Unnamed-code calculations with r2SCAN gave the band gap and maximum zone-centre phonon frequency without LO shift of the 8 crystals of four elements tabulated below.

```
crystal             band gap (eV)  max. phonon at Γ, no LO shift (cm⁻¹)
Ba2H3Se6N (P-62m)            0.38                                  2345
NaTi2BiO6 (R3)               3.09                                   817
Sr2ScNbO6 (P4/mmm)           1.16                                   794
KLaTi2O6 (P4/mmm)            2.27                                   746
Sc2GaIn2N5 (R-3m)            2.10                                   646
Li6BrClO2 (P4/mmm)           5.37                                   571
CaHgGeSe3 (P-6)              0.84                                   322
Mg2ZnCdTe4 (P3m1)            1.65                                   280
```

The band gap is largest for Li6BrClO2 and smallest for Ba2H3Se6N, at 5.37 eV and 0.38 eV. Across these crystals, maximum zone-centre phonon frequency without LO shift and band gap vary without a clear connection. The band gap averages 2.97 eV among the 4 crystals that contain oxygen and 1.24 eV among the others.